Listed are 10 crystals of space group C222 with their lattice parameter a, density and lattice parameter b, as calculated with rigid-ion Morse in LAMMPS 22 Jul 2025. Mean atomic masses are taken from the formulas, not from the calculations.

```
crystal    a (Å)  density (g/cm³)  mean atomic mass (u)   b (Å)
ZrTi2O6     5.67            2.397                  31.4  10.577
Ti2SnO6     5.66            2.766                  34.5  10.239
Ge2SnO6     5.46            3.458                  40.0  10.103
Zr2TiSnO8   5.66            4.952                  39.8   9.973
ZrTi3O8     5.43            4.133                  30.2   9.894
ZrGe3O8     5.28            5.382                  36.4   9.684
ZrGe2SnO8   5.46            5.574                  40.3   9.658
Ti3SiO8     5.20            3.837                  25.0   9.604
Ge3SnO8     5.25            5.878                  38.7   9.530
Si2GeO6     5.10            2.786                  25.0   9.149
```

The lattice parameter a and the lattice parameter b largely follow each other: a larger lattice parameter a usually comes with a larger lattice parameter b. Against this tendency, ZrGe2SnO8 has a larger lattice parameter a than ZrTi3O8 (5.46 Å against 5.43 Å) and still a smaller lattice parameter b (9.658 Å against 9.894 Å).

The lattice parameter a ranges from 5.10 Å for Si2GeO6 to 5.67 Å for ZrTi2O6. Averaged over the 5 crystals that contain germanium, the lattice parameter a is 5.31 Å. For the rest it is 5.52 Å.